## Overview of lattice parameter a and formation energy in crystals of space group F-43m

This table collects calculated lattice parameter a and formation energy for 6 crystals of space group F-43m, obtained with BLYP in SIESTA.

\begin{tabular}{lrr}
\hline
crystal & a (Å) & formation energy (eV/atom) \\
\hline
MgZrInIr & 6.732 & -0.46 \\
TiSiO4 & 8.015 & -2.99 \\
CsRbSiF6 & 8.881 & -3.25 \\
CsRbVF6 & 9.032 & -3.20 \\
MgZnIn4O8 & 9.208 & -1.76 \\
ZnIn4CuO8 & 9.211 & -1.37 \\
\hline
\end{tabular}

The formation energy does not follow the lattice parameter a in any clear way here. The largest lattice parameter a in the table belongs to ZnIn4CuO8 (9.211 Å), the smallest to MgZrInIr (6.732 Å).